This table covers 13 point defects in crystals that contain carbon. It shows density of states near the Fermi level, maximum shift of a host atom and defect formation energy. Each value is a PBEsol result from VASP 6.6.1.

| crystal | crystal structure | defect | DOS within 0.4 eV of the Fermi level (states/eV per atom) | max. shift of a host atom (Å) | defect formation energy (eV) |
|---|---|---|---|---|---|
| TiBeTeC | R3m | C vacancy, cell of 27 atoms | 0.49 | 0.95 | −2.08 |
| Si3Ge2C | P3m1 | C-on-Si antisite (next to 4 Ge), cell of 24 atoms | 0.13 | 0.32 | 1.24 |
| Si3C | P-4m2 | C-on-Si antisite (next to 2 C), +1.2% biaxial strain in the (001) plane, cell of 32 atoms | 0.14 | 0.32 | 2.76 |
| WSiC2 | R3m | Si vacancy, cell of 27 atoms | 0.38 | 0.31 | 3.98 |
| Si4Ge2SnC3 | P3m1 | Si-on-C antisite (next to 3 Si and 1 Sn), cell of 30 atoms | 0.18 | 0.31 | −1.04 |
| NbSiC2 | P3m1 | C vacancy (site 4 of 6), cell of 47 atoms | 0.35 | 0.28 | 0.21 |
| Hf2Nb2PC2N | I4/mmm | N-on-P antisite, cell of 32 atoms | 0.40 | 0.17 | −2.51 |
| ZrTa2C3 | I4/mmm | C vacancy (next to 2 Ta and 4 Zr), cell of 29 atoms | 0.30 | 0.16 | 0.51 |
| Si2GeC | P-4m2 | F interstitial, cell of 33 atoms | 0.19 | 0.09 | −1.73 |
| Si5Ge6C | P3m1 | Ge-on-Si antisite (site 5 of 5), cell of 36 atoms | 0.09 | 0.04 | 0.05 |
| Nb2CS | P6_3/mmc | S vacancy, cell of 31 atoms | 0.45 | 0.04 | 2.54 |
| HfTa2NbC4 | P2/m | Hf-on-Ta antisite (site 2 of 2), cell of 32 atoms | 0.30 | 0.03 | −0.62 |
| Ta2Mo2CN3 | P3m1 | Ta-on-Mo antisite (next to 3 C and 3 N), cell of 32 atoms | 0.31 | 0.03 | −0.74 |

Maximum shift of a host atom and defect formation energy do not follow each other in any clear way in this set.